## Results for films with (010) faces: electron affinity, ionisation energy and band gap

The table lists the electron affinity, ionisation energy and band gap of 15 films with (010) faces, calculated with r2SCAN in the unnamed code. The geometries used here were relaxed with PBE in an earlier step.

<table>
<tr><th>crystal</th><th>crystal structure</th><th>film</th><th>electron affinity (eV)</th><th>ionisation energy (eV)</th><th>band gap (eV)</th></tr>
<tr><td>Mg3Zn4Cd2O9(010)</td><td>–</td><td>15 Å, Cd at the surface</td><td>4.16</td><td>5.5</td><td>1.30</td></tr>
<tr><td>GeSn(010)</td><td>P2_1/m</td><td>6.6 Å, H-capped</td><td>3.72</td><td>4.8</td><td>1.07</td></tr>
<tr><td>K2NaAlAs2(010)</td><td>Ibam</td><td>7.6 Å</td><td>0.97</td><td>2.0</td><td>1.03</td></tr>
<tr><td>Ge2BiSbTe5(010)</td><td>Cm</td><td>6.2 Å</td><td>3.76</td><td>4.7</td><td>0.94</td></tr>
<tr><td>YTaPb2O6(010)</td><td>Amm2</td><td>12.4 Å</td><td>3.07</td><td>6.0</td><td>2.88</td></tr>
<tr><td>Na3ScCl6(010)</td><td>P2_1/c</td><td>10.8 Å</td><td>3.61</td><td>7.4</td><td>3.77</td></tr>
<tr><td>Al2Ga3SbAs4(010)</td><td>Imm2</td><td>6.2 Å</td><td>4.81</td><td>5.0</td><td>0.21</td></tr>
<tr><td>K2Au2GeSe4(010)</td><td>Fddd</td><td>14.0 Å</td><td>3.68</td><td>5.4</td><td>1.72</td></tr>
<tr><td>Al2AsP(010)</td><td>Cm</td><td>4.0 Å</td><td>3.66</td><td>6.1</td><td>2.42</td></tr>
<tr><td>Si3Ge3Sn2C2(010)</td><td>Cm</td><td>3.8 Å</td><td>4.02</td><td>5.0</td><td>0.95</td></tr>
<tr><td>Nb2Se3(010)</td><td>P2_1/m</td><td>5.2 Å</td><td>4.44</td><td>4.9</td><td>0.41</td></tr>
<tr><td>Ge2Sn2C(010)</td><td>Cm</td><td>5.9 Å</td><td>4.03</td><td>4.5</td><td>0.48</td></tr>
<tr><td>TaAlN2O(010)</td><td>Cc</td><td>6.1 Å</td><td>3.46</td><td>5.2</td><td>1.71</td></tr>
<tr><td>AlGaIn3As3N2(010)</td><td>Cm</td><td>7.8 Å</td><td>4.24</td><td>5.2</td><td>1.01</td></tr>
<tr><td>CuAsS(010)</td><td>Pnma</td><td>5.7 Å</td><td>3.98</td><td>5.1</td><td>1.11</td></tr>
</table>

In most pairs, the crystal with the larger band gap has the smaller electron affinity. The tendency fails for K2Au2GeSe4(010) and K2NaAlAs2(010). Although K2Au2GeSe4(010) has the larger band gap, 1.72 eV against 1.03 eV, its electron affinity of 3.68 eV is larger than the 0.97 eV of K2NaAlAs2(010).